Change in volume per atom, maximum gap near the Fermi level and distance to the site's neighbours for a set of lead-doped crystals

The table lists change in volume per atom, maximum gap near the Fermi level and distance to the site's neighbours for 13 lead-doped crystals. All values were obtained from PBEsol calculations in the unnamed plane-wave code.

| crystal | crystal structure | defect | change in volume (%) | max. gap near the Fermi level (eV) | mean distance to neighbours (Å) |
|---|---|---|---|---|---|
| LiH | rock salt | Pb-doped, cell of 54 atoms | 7.019 | 1.550 | 2.3031 |
| AlGaO3 | Cm | Pb-doped, cell of 30 atoms | 4.687 | 1.735 | 2.2841 |
| NbGaO4 | C2/m | Pb-doped, cell of 36 atoms | 4.529 | 1.801 | 2.2682 |
| Na2Al3AgO6 | C2/m | Pb-doped, cell of 48 atoms | 4.326 | 1.184 | 2.2389 |
| ZnSe | wurtzite | Pb-doped, cell of 36 atoms | 3.194 | 0.767 | 2.8490 |
| AlIn2Cu3O6 | C2/m | Pb-doped, cell of 36 atoms | 2.406 | 1.189 | 2.3284 |
| Sc2Ga5InN8 | P-42m | Pb-doped, cell of 32 atoms | 2.106 | 1.357 | 2.2197 |
| Al4Ga3AsP6 | R3m | Pb-doped, cell of 42 atoms | 1.987 | 0.593 | 2.6638 |
| ScAlInN3 | P-3m1 | Pb-doped, cell of 48 atoms | 1.808 | 0.247 | 2.3425 |
| LiTaO3 | R3c | Pb-doped, cell of 40 atoms | 1.749 | 2.651 | 2.1397 |
| GaIn4P5 | R3m | Pb-doped, cell of 30 atoms | 1.642 | 0.295 | 2.6730 |
| AlGaIn2O6 | P-6m2 | Pb-doped, cell of 40 atoms | 1.570 | 1.004 | 2.3006 |
| CaSnO3 | R-3 | Pb-doped, cell of 40 atoms | 0.959 | 2.602 | 2.1910 |

We find the smallest maximum gap near the Fermi level for Pb-doped ScAlInN3, 0.247 eV, and the largest for Pb-doped LiTaO3, 2.651 eV. The data show a tendency for distance to the site's neighbours to be smaller where maximum gap near the Fermi level is larger. Compared with Pb-doped Na2Al3AgO6, Pb-doped LiH has a larger maximum gap near the Fermi level (1.550 eV versus 1.184 eV) and yet a larger distance to the site's neighbours (2.3031 Å versus 2.2389 Å). A further exception is Pb-doped ZnSe: its maximum gap near the Fermi level of 0.767 eV is larger than the 0.247 eV of Pb-doped ScAlInN3, yet its distance to the site's neighbours of 2.8490 Å is larger than that of Pb-doped ScAlInN3 (2.3425 Å). The 7 crystals that contain oxygen have a mean maximum gap near the Fermi level of 1.738 eV, the others 0.801 eV.